## Calculated mean nearest-neighbour distance and maximum zone-centre phonon frequency without LO shift for crystals of space group P4/mmm

For 13 crystals of space group P4/mmm, the mean nearest-neighbour distance and maximum zone-centre phonon frequency without LO shift were calculated with SevenNet-l3i5 using SevenNet 0.13.0. The values are given below.

```
crystal     mean nearest-neighbour distance (Å)  max. phonon at Γ, no LO shift (cm⁻¹)
Cr6RhRuN2                                  2.06                                   810
NbGaCd2O6                                  2.09                                   756
BaHfFe2O6                                  2.09                                   810
Mg2ZrTiO6                                  2.12                                   886
Mg3HfSn2O9                                 2.18                                   843
Ba2HfMnO6                                  2.19                                   667
BaSn2PbO6                                  2.25                                   667
SrZr3Pb2O9                                 2.27                                   733
Al4CoRhIr2                                 2.55                                   408
Ta2CuPt                                    2.70                                   182
LiCuBr2                                    2.70                                   193
BaSn2PbS6                                  2.72                                   302
CaZr2SnSe6                                 2.84                                   244
```

A larger mean nearest-neighbour distance mostly goes together with a lower maximum zone-centre phonon frequency without LO shift in this table. Exceptions exist, such as Mg2ZrTiO6 compared with Cr6RhRuN2. The mean nearest-neighbour distance of Mg2ZrTiO6 (2.12 Å) is larger than that of Cr6RhRuN2 (2.06 Å), but its maximum zone-centre phonon frequency without LO shift (886 cm⁻¹) is higher than 810 cm⁻¹. Likewise, for Mg3HfSn2O9 and NbGaCd2O6 the mean nearest-neighbour distance is larger for Mg3HfSn2O9 (2.18 Å against 2.09 Å), while the maximum zone-centre phonon frequency without LO shift of Mg3HfSn2O9 is higher (843 cm⁻¹ against 756 cm⁻¹). In terms of maximum zone-centre phonon frequency without LO shift, Mg2ZrTiO6 comes out on top with 886 cm⁻¹, and Ta2CuPt at the bottom with 182 cm⁻¹.